## Band gap and mean nearest-neighbour distance of crystals of four elements

The table lists the band gap and mean nearest-neighbour distance of 9 crystals of four elements, calculated with r2SCAN in VASP 6.6.1.

```
crystal     structure  band gap (eV)  mean nearest-neighbour distance (Å)
KPb2PCl2        P-6m2           0.49                                 3.02
CuBSeS            P-4           1.84                                 2.08
ZrNb3C2N2        P3m1           0.00                                 2.23
LaAgTeO          P3m1           0.00                                 2.46
Li2CdSnS4       I-42m           2.40                                 2.43
Al3GaSbAs3       Amm2           0.50                                 2.49
Hf2NbVC4         Pmmm           0.00                                 2.23
ZnSnAsP           R3m           0.23                                 2.46
Sr3HfTi2O9       Cmmm           2.62                                 2.11
```

Knowing the band gap of a crystal in this table tells little about its mean nearest-neighbour distance.